The table lists the band gap, ionisation energy and electron affinity of 10 films that contain magnesium, calculated with LDA in SIESTA. Structure relaxation was done separately, with PBE.

\begin{tabular}{lrrrrr}
\hline
crystal & crystal structure & film & band gap (eV) & ionisation energy (eV) & electron affinity (eV) \\
\hline
MgHf2IN3(110) & P4/mmm & 6.7 Å & 0.24 & 4.86 & 4.614 \\
MgCO3(110) & Pnma & 9.4 Å & 3.57 & 6.62 & 3.053 \\
Mg7Zn2O9(110) & – & 14 Å, Zn at the surface & 1.19 & 5.48 & 4.290 \\
MgAl2N2(11-20) & R-3m & 7.6 Å & 0.53 & 4.06 & 3.522 \\
MgZnO2(11-20) & P3m1 & 6.6 Å & 2.29 & 6.04 & 3.747 \\
BaMg2Sb2(10-11) & P-3m1 & 14.9 Å & 0.94 & 4.59 & 3.648 \\
MgCd2Te3(11-20) & P3m1 & 9.3 Å & 1.69 & 5.69 & 4.001 \\
Mg4Te3Se(010) & Cm & 9.0 Å & 2.54 & 6.09 & 3.548 \\
MgSiN2(010) & Pna2\_1 & 13.0 Å & 3.02 & 5.60 & 2.578 \\
MgZn4S5(11-20) & R3m & 7.8 Å & 2.82 & 6.28 & 3.458 \\
\hline
\end{tabular}

Crystals with a higher ionisation energy mostly have a larger band gap. Compare MgZnO2(11-20) and MgSiN2(010): the ionisation energy is 6.04 eV against 5.60 eV, the band gap 2.29 eV against 3.02 eV, so MgZnO2(11-20) combines a higher ionisation energy with a band gap that is smaller. The largest band gap belongs to MgCO3(110), the smallest to MgHf2IN3(110).